A table of elemental crystals with their volume per atom and maximum zone-centre phonon frequency without LO shift

The table below lists the volume per atom and maximum zone-centre phonon frequency without LO shift of 11 elemental crystals, as calculated with SevenNet-l3i5 in SevenNet.

```
crystal        volume per atom (Å³)  max. phonon at Γ, no LO shift (cm⁻¹)
Sb (R-3m)                    32.085                                 150.1
Ge (P6_3/mmc)                23.892                                 220.4
Mg (hcp)                     22.914                                 212.9
Si (diamond)                 20.421                                 427.5
Li (hcp)                     20.092                                 269.1
Al (hcp)                     16.484                                 256.6
Os (hcp)                     14.354                                 193.2
Ni (hcp)                     10.820                                 293.1
Co (hcp)                     10.810                                 234.8
C (P6_3/mmc)                  5.718                                1413.3
C (diamond)                   5.693                                1182.9
```

Among these crystals, C (P6_3/mmc) has the highest maximum zone-centre phonon frequency without LO shift and Sb the lowest. On the whole, crystals with a higher maximum zone-centre phonon frequency without LO shift have a smaller volume per atom. The tendency does not hold in every case. Compare Si and Co: the former has the higher maximum zone-centre phonon frequency without LO shift (427.5 cm⁻¹ against 234.8 cm⁻¹), but its volume per atom is larger (20.421 Å³ against 10.810 Å³). A further exception should be recorded. Of Ge and Os, it is Ge that has the higher maximum zone-centre phonon frequency without LO shift (220.4 cm⁻¹, compared with 193.2 cm⁻¹ for Os). Nevertheless, its volume per atom is larger, with 23.892 Å³ for Ge and 14.354 Å³ for Os.